Each row of the table is one of 11 films with (100) faces that contain germanium. The columns hold work function, mean nearest-neighbour distance and surface energy, and these were computed in CP2K with PBE.

```
crystal        crystal structure    film  work function (eV)  mean nearest-neighbour distance (Å)  surface energy (J/m²)
PdPtGe2(100)              Pmn2_1   9.1 Å                4.74                               2.5032                   1.17
Ni2SiGe(100)                P2_1   9.3 Å                4.63                               2.3501                   0.60
NiRuGe2(100)              Pmn2_1   4.7 Å                4.62                               2.4104                   1.55
PtGe(100)                   Pnma  11.6 Å                4.59                               2.5159                   1.34
WSiGe(100)                  C2/m  16.0 Å                4.48                               2.6339                   1.89
CoNiSiGe(100)               P2_1   4.5 Å                4.45                               2.3601                   0.95
NiPtGe2(100)              Pmn2_1   5.5 Å                4.38                               2.4168                   1.25
TiTaSiGe(100)             Pmn2_1   5.2 Å                4.36                               2.5346                   1.64
Hf2Si3Ge(100)                 C2   6.6 Å                4.23                               2.6400                   1.78
GeSn(100)                   Fmmm  11.0 Å                4.10                               2.7632                   0.36
YGe(100)                    Cmcm   8.6 Å                3.81                               2.8088                   1.51
```

For the mean nearest-neighbour distance, the two ends of the range are YGe(100) and Ni2SiGe(100). YGe(100) sits at the top with 2.8088 Å, and Ni2SiGe(100) sits at the bottom with 2.3501 Å. The mean nearest-neighbour distance and the work function tend to move in opposite directions. A crystal with a larger mean nearest-neighbour distance usually has a smaller work function.

The tendency does not hold everywhere. Take PdPtGe2(100) and CoNiSiGe(100). The mean nearest-neighbour distance of PdPtGe2(100) is 2.5032 Å and that of CoNiSiGe(100) is 2.3601 Å, so PdPtGe2(100) has the larger mean nearest-neighbour distance. Even so, the work function of PdPtGe2(100) is larger than that of CoNiSiGe(100), 4.74 eV compared with 4.45 eV. Another exception is PtGe(100) compared with NiPtGe2(100). PtGe(100) has the larger mean nearest-neighbour distance, 2.5159 Å against 2.4168 Å. Yet its work function is larger, 4.59 eV compared with 4.38 eV.